**Electron affinity, minimum direct gap and ionisation energy for films that contain oxygen**

Below are electron affinity, minimum direct gap and ionisation energy for 6 films that contain oxygen. The values were computed with vdW-DF, using SIESTA. Geometry relaxation was done separately, with r2SCAN.

| crystal | crystal structure | film | electron affinity (eV) | minimum direct gap (eV) | ionisation energy (eV) |
|---|---|---|---|---|---|
| Ta2O5(010) | Cmmm | 6.5 Å | 3.6 | 2.98 | 5.56 |
| GeO2(001) | P4_12_12 | 7.2 Å | 5.7 | 2.36 | 8.00 |
| ScInO3(11-20) | R3c | 8.1 Å | 4.5 | 2.09 | 6.56 |
| YAsO4(001) | I4_1/a | 8.4 Å | 3.4 | 3.92 | 7.24 |
| Cu2O(311) | Pn-3m | 5.1 Å | 4.5 | 0.82 | 5.29 |
| GeSnO4(010) | Cmmm | 13.3 Å | 6.4 | 1.05 | 7.48 |

Minimum direct gap and electron affinity tend to move in opposite directions: where minimum direct gap is larger, electron affinity is mostly smaller. One exception: GeO2(001), with minimum direct gap 2.36 eV, has an electron affinity of 5.7 eV, while Cu2O(311), with minimum direct gap 0.82 eV, has 4.5 eV. So GeO2(001) has the larger minimum direct gap but its electron affinity is larger.